The table lists the calculated minimum direct gaps of 15 crystals of three elements, obtained at the HSE06 level with the unnamed plane-wave code. The structures used here had first been relaxed with r2SCAN. Unlike the other columns, the mean atomic mass required no calculation beyond the formula.

```
crystal	minimum direct gap (eV)	mean atomic mass (u)
Mg5ZnO6 (Amm2)	4.68	23.57
ScBN2 (R3m)	3.96	20.95
AlInO3 (R-3c)	3.77	37.96
AgPO3 (Fd-3m)	2.70	37.37
InCuO2 (R-3m)	2.63	52.59
NbGaBr6 (R-3)	1.36	80.26
Rh2WO6 (P4_2/mnm)	1.35	53.96
Hf3SnS8 (P2)	1.27	75.89
Ga2B3As5 (R3m)	1.18	54.65
Ca3SiSe (Imma)	0.92	45.46
AlIn4Sb5 (Cm)	0.64	109.51
ScAuC (P6_3mc)	0.52	84.65
In6As5P (Cm)	0.50	91.21
GaInAs2 (R3m)	0.44	83.60
GaIn4Sb5 (I-4m2)	0.25	113.78
```

Among these crystals, Mg5ZnO6 had the largest minimum direct gap, at 4.68 eV, and GaIn4Sb5 the smallest, at 0.25 eV. Crystals with a higher mean atomic mass mostly had a smaller minimum direct gap. A counterexample came from NbGaBr6 and Ca3SiSe: with 80.26 u the mean atomic mass of NbGaBr6 was higher than the 45.46 u of Ca3SiSe, but its minimum direct gap of 1.36 eV was larger than 0.92 eV. The 5 crystals that contain oxygen had a mean minimum direct gap of 3.03 eV, the rest one of 1.10 eV.